The table lists the volume per atom and formation energy of 14 crystals that contain tungsten, calculated with revTPSS in VASP.

| crystal | structure | volume per atom (Å³) | formation energy (eV/atom) |
|---|---|---|---|
| Ti3TaW4 | Cmmm | 15.947 | 0.0101 |
| WMo | CsCl type | 15.665 | -0.0131 |
| AlW | Cmmm | 15.126 | 0.0161 |
| Al2W | P6_222 | 15.054 | 0.0089 |
| PtW | Pmma | 14.946 | -0.2551 |
| WGe2 | P6_222 | 14.860 | -0.0273 |
| W2MoSi3Ge3 | I4mm | 14.063 | -0.3565 |
| WTeO6 | P4mm | 13.894 | -1.3559 |
| WSi2 | P6_222 | 13.213 | -0.4398 |
| WSO6 | P4mm | 12.387 | -1.1523 |
| W2C | Pbcn | 12.280 | -0.0926 |
| W2C | Pnnm | 12.269 | -0.0877 |
| TaCo6W | Fm-3m | 11.350 | -0.1418 |
| W2SiGeO8 | Imm2 | 10.048 | -1.8277 |

A higher formation energy tended to go with a larger volume per atom. TaCo6W (formation energy -0.1418 eV/atom, volume per atom 11.350 Å³) and WTeO6 (formation energy -1.3559 eV/atom, volume per atom 13.894 Å³) did not fit: the crystal with the higher formation energy had the smaller volume per atom. The largest volume per atom in the table belonged to Ti3TaW4 (15.947 Å³), the smallest to W2SiGeO8 (10.048 Å³).